**Substitution energy, distance to the site's neighbours and change in volume per atom in point defects in crystals that contain aluminium, calculated values**

Listed below are 12 point defects in crystals that contain aluminium with their substitution energy, distance to the site's neighbours and change in volume per atom, all calculated in VASP 6.6.1 with PBEsol.

| crystal | crystal structure | defect | substitution energy (eV) | mean distance to neighbours (Å) | change in volume (%) |
|---|---|---|---|---|---|
| Al4PN3 | P3m1 | Ge-doped, cell of 32 atoms | 1.3 | 2.38 | −0.1 |
| Al2CoAg | P4/mmm | Cu-doped, −3% biaxial strain in the (001) plane, cell of 32 atoms | −0.1 | 2.76 | −1.2 |
| SrAl2Si2 | P-3m1 | In-doped, cell of 30 atoms | 1.1 | 2.71 | 1.9 |
| Al3Ir | Cu3Au type | Ni-doped, cell of 32 atoms | 1.0 | 2.70 | −0.4 |
| Hf4Al3 | P6/mmm | Ga-doped, cell of 28 atoms | −0.3 | 2.90 | −0.4 |
| Al4Ga2As5P | Cm | Si-doped, cell of 36 atoms | 1.8 | 2.40 | 0.0 |
| Al3InAs3P | Cm | Mg-doped, cell of 32 atoms | 0.3 | 2.56 | −0.3 |
| Al2In2SbP3 | Pm | Ge-doped, cell of 32 atoms | 1.5 | 2.51 | 0.8 |
| AlCuTe2 | I-42d | Si-doped, cell of 32 atoms | 1.8 | 2.68 | 0.2 |
| AlIn4P5 | R3m | Pb-doped, cell of 30 atoms | 1.6 | 2.68 | 1.6 |
| AlGa3In2N6 | Cm | Sn-doped, cell of 36 atoms | 0.9 | 2.09 | 0.6 |
| AlN | rock salt | Zr-doped, cell of 54 atoms | 2.6 | 2.16 | 2.3 |

Where the change in volume per atom is larger, the substitution energy is usually higher as well. In-doped SrAl2Si2 runs against this: its change in volume per atom is larger than that of Si-doped Al4Ga2As5P (1.9 % against 0.0 %), yet its substitution energy is lower (1.1 eV against 1.8 eV). A further exception: Sn-doped AlGa3In2N6 has a larger change in volume per atom than Ge-doped Al4PN3 (0.6 % against −0.1 %), while the substitution energy of Sn-doped AlGa3In2N6 (0.9 eV) is lower than that of Ge-doped Al4PN3 (1.3 eV). The highest substitution energy is found for Zr-doped AlN and the lowest for Ga-doped Hf4Al3, with 2.6 eV and −0.3 eV. The defects carry no charge, and the energies assume exchange of atoms with the pure elements.